**Young's modulus and density of crystals that contain mercury**

The following table holds calculated values. It gives the Young's modulus and density for 13 crystals that contain mercury. The calculations used Stillinger-Weber in LAMMPS. Mean atomic mass comes directly from the formula. The calculations do not produce it.

| crystal | structure | Young's modulus (GPa) | mean atomic mass (u) | density (g/cm³) |
|---|---|---|---|---|
| ZnHgS2 | Pmn2_1 | 73 | 83 | 6.1 |
| Zn2Hg2SeS3 | Pm | 66 | 88 | 6.4 |
| ZnCd2HgSe2S2 | R3m | 84 | 89 | 5.9 |
| Cd5HgSe3S3 | P3m1 | 83 | 91 | 5.8 |
| Zn2Hg2Se3S | Pm | 68 | 100 | 6.8 |
| Zn6HgTe7 | R3m | 51 | 106 | 6.1 |
| CdHgTeS | Pmm2 | 56 | 118 | 6.8 |
| Cd5HgTe4Se2 | P3m1 | 55 | 119 | 6.2 |
| Hg3SeS2 | Cc | 60 | 124 | 7.9 |
| Hg5Se2S3 | Cm | 59 | 126 | 7.9 |
| Hg3Se2S | I-4m2 | 55 | 132 | 8.1 |
| ZnHg4Te4Se | R3m | 43 | 146 | 7.7 |
| Hg4Te3Se | I-42m | 41 | 158 | 8.1 |

The Young's modulus ranges from 41 GPa for Hg4Te3Se to 84 GPa for ZnCd2HgSe2S2. Where the Young's modulus is higher, the mean atomic mass is usually lower.

Hg5Se2S3 and Zn6HgTe7 go against this tendency. The Young's modulus of Hg5Se2S3 is higher, at 59 GPa against 51 GPa. Yet its mean atomic mass is higher, at 126 u against 106 u. 9 crystals in the table contain sulfur. Their mean Young's modulus is 67 GPa. The mean for the other crystals is 48 GPa.